# Maximum atomic orbital moment and maximum atomic spin moment calculated for crystals of three elements

For 7 crystals of three elements, the maximum atomic orbital moment and maximum atomic spin moment were obtained from PBEsol+SOC calculations carried out in VASP, and the results are compiled below. The crystal structures were not relaxed in these calculations but taken from a prior relaxation with r2SCAN+rVV10. The values of the mean atomic mass are derived from the composition alone and are not results of the calculations.

```
crystal            max. orbital moment of an atom (μB)  mean atomic mass (u)  max. spin moment of an atom (μB)
Ga2Fe2Te5 (P-3m1)                                0.217                 98.79                               2.9
Ga2Fe2Se5 (P-3m1)                                0.154                 71.78                               3.2
BiFeO3 (P4mm)                                    0.023                 62.56                               3.7
ReTe2Cl12 (P-1)                                  0.077                 57.79                               2.1
LaFeO3 (P4mm)                                    0.030                 48.55                               3.6
Ga2Fe2S5 (P-3m1)                                 0.107                 45.72                               3.2
Ga2Fe2O5 (P-3m1)                                 0.054                 36.79                               3.7
```

A broad inverse correlation between maximum atomic orbital moment and maximum atomic spin moment is observed, with a larger maximum atomic orbital moment mostly going together with a smaller maximum atomic spin moment. This tendency is not followed by Ga2Fe2Se5 and ReTe2Cl12. Although the maximum atomic orbital moment of Ga2Fe2Se5 is larger (0.154 μB against 0.077 μB), its maximum atomic spin moment of 3.2 μB is larger than the 2.1 μB of ReTe2Cl12.